# Crystals of space group R3m that contain phosphorus, with computed lattice parameter a and minimum optical phonon frequency

Calculations with LDA in GPAW 26.7.0 were carried out for 9 crystals of space group R3m that contain phosphorus, and the resulting lattice parameter a and minimum optical phonon frequency are tabulated below.

| crystal | a (Å) | min. optical phonon at Γ (cm⁻¹) |
|---|---|---|
| B2PN | 2.8711 | 294.08 |
| Al2PN | 3.4204 | 149.85 |
| GaBP2 | 3.5003 | 120.86 |
| GaBAsP | 3.5905 | 96.84 |
| Al2AsP | 3.9139 | 86.41 |
| AlInAsP | 4.0388 | 67.40 |
| AlTlAsP | 4.0782 | 52.45 |
| GaTlAsP | 4.0923 | 44.38 |
| ScGaAsP | 4.0058 | 43.47 |

The lattice parameter a ranges from 2.8711 Å for B2PN to 4.0923 Å for GaTlAsP. A tendency can be seen in the table: where the minimum optical phonon frequency is higher, the lattice parameter a is usually smaller. Exceptions do occur. For AlTlAsP, a minimum optical phonon frequency of 52.45 cm⁻¹ is found together with a lattice parameter a of 4.0782 Å, and for ScGaAsP, a minimum optical phonon frequency of 43.47 cm⁻¹ together with a lattice parameter a of 4.0058 Å. Thus AlTlAsP has the higher minimum optical phonon frequency, but its lattice parameter a is larger.